## The minimum direct gap, electron affinity and ionisation energy of films with (11-20) faces

The following table summarises calculated minimum direct gap, electron affinity and ionisation energy for 16 films with (11-20) faces, obtained with rSCAN in GPAW 26.7.0. The crystal structures used here had been relaxed beforehand with PBEsol.

| crystal | crystal structure | film | minimum direct gap (eV) | electron affinity (eV) | ionisation energy (eV) |
|---|---|---|---|---|---|
| CsNbF6(11-20) | R-3 | 8.0 Å | 6.161 | 3.988 | 10.1 |
| GaP(11-20) | wurtzite | 3.8 Å | 2.299 | 3.861 | 6.1 |
| ZnHgSeS(11-20) | P3m1 | 8.0 Å | 1.681 | 4.266 | 5.9 |
| ZnHgTeSe(11-20) | P3m1 | 4.3 Å | 2.303 | 3.580 | 5.9 |
| Zn3Te2S(11-20) | P3m1 | 8.3 Å | 2.293 | 3.400 | 5.7 |
| Ge(11-20) | P6_3/mmc | 4.0 Å, H-capped | 3.335 | 2.629 | 5.6 |
| InN(11-20) | wurtzite | 5.3 Å | 0.612 | 4.869 | 5.5 |
| CdSnAs2(11-20) | R-3m | 4.0 Å | 1.637 | 3.972 | 5.3 |
| Si2Ge(11-20) | P3m1 | 3.9 Å, H-capped | 2.389 | 2.852 | 5.2 |
| In2SbAs(11-20) | P3m1 | 8.9 Å | 1.251 | 3.924 | 5.2 |
| InCuTeS(11-20) | R3m | 8.4 Å | 0.361 | 4.669 | 5.0 |
| ZnSiCS(11-20) | – | 8 Å, S at the surface | 1.158 | 3.994 | 5.0 |
| SiGe(11-20) | R-3m | 7.9 Å, H-capped | 1.440 | 3.346 | 4.8 |
| Zn5Si5Te2C5S3(11-20) | – | 8 Å, Te at the surface | 0.813 | 3.884 | 4.7 |
| CuH(11-20) | wurtzite | 8.5 Å | 1.154 | 3.737 | 4.7 |
| AlWN2(11-20) | P3m1 | 5.9 Å | 0.507 | 3.476 | 3.9 |

Sorting the crystals by ionisation energy reveals a general tendency for the minimum direct gap to be larger where the ionisation energy is higher. A counterexample is provided by InN(11-20), whose ionisation energy of 5.5 eV is higher than the 4.8 eV of SiGe(11-20), while its minimum direct gap of 0.612 eV is smaller than that of SiGe(11-20), which is 1.440 eV. A further exception is found in ZnHgSeS(11-20) and Si2Ge(11-20). With 5.9 eV, ZnHgSeS(11-20) has a higher ionisation energy than Si2Ge(11-20), which has 5.2 eV, but the minimum direct gap of ZnHgSeS(11-20), 1.681 eV, is smaller than the 2.389 eV of Si2Ge(11-20). For the 3 crystals that contain indium, the minimum direct gap averages 0.741 eV. The remaining entries average 2.090 eV.